Crystals that contain cadmium: density, mean nearest-neighbour distance and minimum direct gap

For 7 crystals that contain cadmium, the density, mean nearest-neighbour distance and minimum direct gap were calculated with TM using VASP. The results are collected in the following table.

| crystal | density (g/cm³) | mean nearest-neighbour distance (Å) | minimum direct gap (eV) |
|---|---|---|---|
| KCdP (P4/nmm) | 4.1 | 2.9135 | 0.7 |
| Mg3CdTe4 (P-43m) | 4.3 | 2.7844 | 2.2 |
| RbCdP (P4/nmm) | 4.7 | 2.9486 | 0.7 |
| CsCdP (P4/nmm) | 5.3 | 2.9813 | 0.5 |
| Zn3CdSe4 (P-4m2) | 5.4 | 2.4711 | 1.2 |
| BeCd5Te4Se2 (P3m1) | 5.7 | 2.6475 | 0.5 |
| Cd5HgTe4Se2 (P3m1) | 6.1 | 2.7407 | 0.3 |

The highest density in the table belongs to Cd5HgTe4Se2 (6.1 g/cm³), whereas the lowest density is found for KCdP (4.1 g/cm³). Ordering the crystals by minimum direct gap shows that the density mostly runs the other way. Those with a larger minimum direct gap usually have a lower density.

Against this tendency, Zn3CdSe4 has a larger minimum direct gap than KCdP (1.2 eV and 0.7 eV) but a higher density (5.4 g/cm³ and 4.1 g/cm³). The sequence KCdP 4.1 g/cm³, RbCdP 4.7 g/cm³, CsCdP 5.3 g/cm³ follows one element down its group while the other elements stay the same. Over this sequence the density goes up at each step.